Calculated band gap and maximum atomic spin moment for crystals of space group R-3

For 8 crystals of space group R-3, the band gap and maximum atomic spin moment given here come from vdW-DF-cx calculations run in SIESTA. All crystal structures are those relaxed with PBEsol before the present runs. The formula alone fixes the mean atomic mass, so this column is not a computed result.

<table>
<tr><th>crystal</th><th>mean atomic mass (u)</th><th>band gap (eV)</th><th>max. spin moment of an atom (μB)</th></tr>
<tr><td>La2MnCdO6</td><td>54</td><td>1.8</td><td>2.6</td></tr>
<tr><td>CaLa2MnO6</td><td>47</td><td>1.7</td><td>2.6</td></tr>
<tr><td>La2MnZnO6</td><td>49</td><td>1.7</td><td>2.6</td></tr>
<tr><td>La2MgMnO6</td><td>45</td><td>1.6</td><td>2.5</td></tr>
<tr><td>BaNi2P2O8</td><td>34</td><td>1.5</td><td>1.5</td></tr>
<tr><td>NaLa2FeO6</td><td>45</td><td>0.8</td><td>2.3</td></tr>
<tr><td>Ba2Zr2V3O12</td><td>42</td><td>0.0</td><td>1.3</td></tr>
<tr><td>La2AlFeO6</td><td>46</td><td>0.0</td><td>3.3</td></tr>
</table>

Crystals with a higher mean atomic mass mostly have a larger band gap as well, though not without exception. The tendency does not hold for La2AlFeO6 and BaNi2P2O8. With a higher mean atomic mass (46 u against 34 u), La2AlFeO6 still has a smaller band gap (0.0 eV against 1.5 eV). The 4 crystals that contain manganese have a mean band gap of 1.7 eV, the others one of 0.6 eV.